Calculated minimum direct gaps for crystals that contain platinum

Here we compare minimum direct gaps for 8 crystals that contain platinum. The values come from calculations with HSE06, run in VASP. Before these calculations, the crystal structures had been relaxed with another method, rev-vdW-DF2. Mean atomic mass needs no calculation. The formula alone gives it.

| crystal | mean atomic mass (u) | minimum direct gap (eV) |
|---|---|---|
| PtSn4S10 (P-3m1) | 66.03 | 2.200 |
| PtSn2SeS5 (P3m1) | 74.64 | 2.014 |
| Pt2Sn2SeS7 (P3m1) | 77.58 | 1.936 |
| HfPtS4 (P2/m) | 83.64 | 1.875 |
| PdPtSe2S2 (P2_1) | 87.26 | 1.643 |
| Hf2PtSn2Se10 (P3m1) | 105.28 | 1.528 |
| HfPtSe4 (P2_1/m) | 114.91 | 1.174 |
| ZrPtSe4 (P2_1/m) | 100.36 | 1.015 |

As a rule, a higher mean atomic mass goes with a smaller minimum direct gap. Some crystals may not follow it. Not every crystal fits. Hf2PtSn2Se10 has a higher mean atomic mass than ZrPtSe4 (105.28 u against 100.36 u), but a larger minimum direct gap (1.528 eV against 1.015 eV). Split the table in two. The 5 crystals that contain sulfur average 1.934 eV in minimum direct gap, the others 1.239 eV.